Each row gives one of 12 crystals of space group C2/m. The columns hold the bulk modulus, Young's modulus, Poisson's ratio and density of states near the Fermi level, as calculated with PBEsol in the unnamed plane-wave code.

```
crystal     bulk modulus (GPa)  Young's modulus (GPa)  Poisson's ratio  DOS within 0.2 eV of the Fermi level (states/eV per atom)
SiGePb                   53.60                     72            0.278                                                      0.140
Al5Ni                   107.42                    119            0.315                                                      0.387
Sc6As2S                  85.66                    130            0.246                                                      1.014
BaSrRh4Ge4               83.47                    135            0.231                                                      0.285
Ta2I                    113.61                    149            0.281                                                      0.896
Al2CuRh                 153.49                    158            0.328                                                      0.347
IrGe                    203.73                    238            0.306                                                      0.354
TaAsP                   162.61                    273            0.221                                                      0.102
Cr5W2                   285.65                    342            0.300                                                      0.702
NbMoSi4                 199.73                    371            0.191                                                      0.281
TaW6                    307.16                    380            0.294                                                      0.393
TaIr5                   358.02                    524            0.256                                                      0.862
```

Crystals with a higher Young's modulus mostly have a higher bulk modulus as well. The tendency has exceptions. BaSrRh4Ge4 has a higher Young's modulus than Al5Ni, at 135 GPa against 119 GPa. Yet its bulk modulus is lower, at 83.47 GPa against 107.42 GPa. Averaged over the 4 crystals that contain tantalum, the bulk modulus is 235.35 GPa. Averaged over all others, it is 146.59 GPa.